Using Quantum ESPRESSO 7.5 at the LDA level, I obtained the density of states near the Fermi level and defect formation energy for 7 boron interstitials, as tabulated below.

| crystal | crystal structure | defect | DOS within 0.4 eV of the Fermi level (states/eV per atom) | defect formation energy (eV) |
|---|---|---|---|---|
| Al5BP2N4 | P3m1 | B interstitial, cell of 37 atoms | 0.10 | 0.721 |
| W2MoN3 | P-6m2 | B interstitial, cell of 25 atoms | 0.38 | 2.147 |
| VBC | P-6m2 | B interstitial, cell of 37 atoms | 0.54 | 2.729 |
| ScZr2C3 | I4/mmm | B interstitial, cell of 31 atoms | 0.24 | −0.158 |
| CoNi3Si8 | Pmmm | B interstitial, cell of 25 atoms | 0.27 | 3.786 |
| TaNbCN | R3m | B interstitial, cell of 29 atoms | 0.31 | 3.646 |
| Mo2BC | R-3m | B interstitial, cell of 29 atoms | 0.49 | 0.689 |

At the upper end of the density of states near the Fermi level values lies the B interstitial in VBC with 0.54 states/eV per atom. At the lower end lies the B interstitial in Al5BP2N4 with 0.10 states/eV per atom. No consistent trend links the density of states near the Fermi level to the defect formation energy among these crystals. I find a mean density of states near the Fermi level of 0.40 states/eV per atom for the 4 crystals that contain carbon, and of 0.25 states/eV per atom for all others.

The defects are treated as neutral, and each energy assumes that atoms are exchanged with the pure elements.